Computed volume per atom, density and elastic constant C12 for crystals of space group R-3m

The table lists the volume per atom, density and elastic constant C12 of 19 crystals of space group R-3m, as calculated with PET-OMat-S in UPET.

| crystal | volume per atom (Å³) | density (g/cm³) | C12 (GPa) |
|---|---|---|---|
| Ta4W3 | 17.806 | 16.99 | 197.59 |
| Ga2CuPt4Re | 15.062 | 16.12 | 186.39 |
| CoCuW4 | 16.145 | 14.71 | 208.45 |
| Nb2AgRu3 | 16.137 | 10.24 | 190.99 |
| Zr2Hf2NbN5 | 11.732 | 9.94 | 152.78 |
| CoNi2Ru | 11.767 | 9.79 | 159.03 |
| Hf2Ti2C3N | 11.238 | 9.29 | 123.89 |
| HgPb3S4 | 25.628 | 7.70 | 135.78 |
| CdNiTe2 | 23.352 | 7.58 | 30.15 |
| Ni2PtSi4 | 13.892 | 7.25 | 156.97 |
| GeSn5N8 | 13.076 | 7.06 | 99.56 |
| ZnGeN2 | 9.852 | 7.00 | 113.15 |
| NiIrSi4 | 14.521 | 6.92 | 131.60 |
| ScTlSe2 | 26.576 | 6.36 | 22.62 |
| Li4InAuGe2 | 16.236 | 6.20 | 29.31 |
| Al3Co2Ni2 | 12.388 | 6.05 | 113.91 |
| CoPd2RuSi8 | 15.034 | 5.50 | 121.43 |
| MgCoO2 | 9.682 | 4.94 | 78.22 |
| Na4HgAs2 | 28.983 | 3.62 | 10.10 |

CoCuW4 shows the highest elastic constant C12 of the table and Na4HgAs2 the lowest. Where the density is higher, the elastic constant C12 is usually higher too. One exception is given by CdNiTe2 and CoPd2RuSi8, with values of density of 7.58 g/cm³ and 5.50 g/cm³ and values of elastic constant C12 of 30.15 GPa and 121.43 GPa. Here the crystal with the higher density, CdNiTe2, has the lower elastic constant C12. A similar density, 7.70 g/cm³ for HgPb3S4 and 7.58 g/cm³ for CdNiTe2, is accompanied by a clearly different elastic constant C12: 135.78 GPa and 30.15 GPa respectively.